## Crystals that contain beryllium and their calculated effective electron mass and band gap

In this experiment the effective electron mass and band gap of 13 crystals that contain beryllium were computed with PBE, and VASP was used for all runs. The table collects the results.

```
crystal,structure,electron mass (mₑ),band gap (eV)
BeSO4,I-4,0.62,6.93
RbBe2BO3F2,R32,0.56,5.94
KBe2BH2O3,R32,0.75,4.81
BeAl2O4,P2_1/m,0.43,4.35
ZnBe3Se3S,R3m,0.42,2.64
Be4CdSe5,I-4m2,0.25,2.27
Zn2Be2TeSe3,Pmm2,0.18,1.50
K4BeP2,R-3m,0.30,1.13
ZnBe2CdTeSe3,Pmm2,0.15,0.96
ZnBeCd2Se4,Pm,0.11,0.92
Be2CdHgTe4,P3m1,0.09,0.74
ZnBe2Cd4HgSe8,Cm,0.09,0.65
MgBeTe4,P2_1/c,0.32,0.53
```

- Splitting the table into the 4 crystals that contain oxygen and the rest gives mean effective electron mass values of 0.59 mₑ and 0.21 mₑ.
- Crystals with a larger band gap tend to have a larger effective electron mass as well.
- ZnBe2CdTeSe3 and MgBeTe4 go against this tendency: ZnBe2CdTeSe3 has the larger band gap (0.96 eV against 0.53 eV), yet its effective electron mass is smaller, 0.15 mₑ against 0.32 mₑ.

With PBE, calculated band gaps tend to come out smaller than the measured values.